Calculated lattice parameter a and formation energy for a set of crystals of space group F-43m that contain nitrogen

Here are the calculated lattice parameter a and formation energy for 7 crystals of space group F-43m that contain nitrogen, obtained with SevenNet-0+D3(BJ) in SevenNet. Unlike the other columns, the mean atomic mass follows directly from the formula.

```
crystal  mean atomic mass (u)  a (Å)  formation energy (eV/atom)
SiGe5N8                 35.95  8.175                     -0.2833
Si5SnN8                 26.51  8.031                     -0.8468
Si5GeN8                 23.22  7.837                     -0.9972
ZrSi5N8                 24.55  8.033                     -1.0528
HfSi5N8                 30.78  8.004                     -1.1112
Ti5SiN8                 27.11  8.319                     -1.4493
Hf5SiN8                 73.76  8.806                     -1.6589
```

Of the crystals in the table, Hf5SiN8 has the largest lattice parameter a, 8.806 Å, and Si5GeN8 the smallest lattice parameter a, 7.837 Å. As a tendency, a larger lattice parameter a goes with a higher mean atomic mass. Compare ZrSi5N8 with HfSi5N8: lattice parameter an 8.033 Å against 8.004 Å, mean atomic mass 24.55 u against 30.78 u. The lattice parameter a of ZrSi5N8 is larger, and still its mean atomic mass is lower.